Mean nearest-neighbour distance and effective electron mass of crystals of space group I-4 that contain oxygen

The following table gives calculated values of mean nearest-neighbour distance and effective electron mass for 13 crystals of space group I-4 that contain oxygen. All calculations used PBEsol and were run in VASP 6.6.1.

| crystal | mean nearest-neighbour distance (Å) | electron mass (mₑ) |
|---|---|---|
| BaSrHfSnO6 | 2.19 | 0.4 |
| Ba2WTeO8 | 1.97 | 1.0 |
| ZrGeSn2O8 | 1.93 | 0.3 |
| BaSrWMoO8 | 1.93 | 2.3 |
| Ca2WTeO8 | 1.92 | 1.1 |
| BaMo2PbO8 | 1.92 | 1.3 |
| BaCaWMoO8 | 1.92 | 2.3 |
| BaMgWMoO8 | 1.90 | 1.6 |
| NaAuRe2O8 | 1.87 | 0.7 |
| HfZn4SiO8 | 1.83 | 0.3 |
| LiGePO4 | 1.71 | 3.9 |
| Al2AsPO8 | 1.64 | 0.7 |
| ZnSO4 | 1.56 | 0.6 |

Within this set, the mean nearest-neighbour distance does not follow the effective electron mass in any clear way.